## Computed mean nearest-neighbour distance, bulk modulus and Fermi velocity across crystals that contain zirconium

Each of the 9 crystals that contain zirconium in the table was calculated with r2SCAN in VASP, and the rows give the resulting mean nearest-neighbour distance, bulk modulus and Fermi velocity.

| crystal | structure | mean nearest-neighbour distance (Å) | bulk modulus (GPa) | mean Fermi velocity (×10⁵ m/s) |
|---|---|---|---|---|
| ZrPt3 | Cu3Au type | 2.85 | 242.9 | 3.89 |
| ZrRh | CsCl type | 2.84 | 175.4 | 5.79 |
| ZrSi | rock salt | 2.70 | 116.1 | 4.66 |
| Zr2PC | P4/mmm | 2.51 | 173.9 | 7.49 |
| Zr2CO | P4/mmm | 2.32 | 231.2 | 7.62 |
| ZrHfCN | P4/mmm | 2.30 | 261.0 | 9.09 |
| ZrTaC2 | R-3m | 2.27 | 283.1 | 7.68 |
| ZrMoC2 | P4/mmm | 2.25 | 279.4 | 6.51 |
| ZrMoN2 | P4/mmm | 2.23 | 295.6 | 5.06 |

In the bulk modulus column, the top value is found for ZrMoN2 and the bottom value for ZrSi, 295.6 GPa and 116.1 GPa respectively. In most pairs of crystals, the one with the larger mean nearest-neighbour distance has the lower bulk modulus. ZrPt3 and Zr2PC go against this tendency: ZrPt3 has the larger mean nearest-neighbour distance (2.85 Å against 2.51 Å), yet its bulk modulus is higher, 242.9 GPa against 173.9 GPa.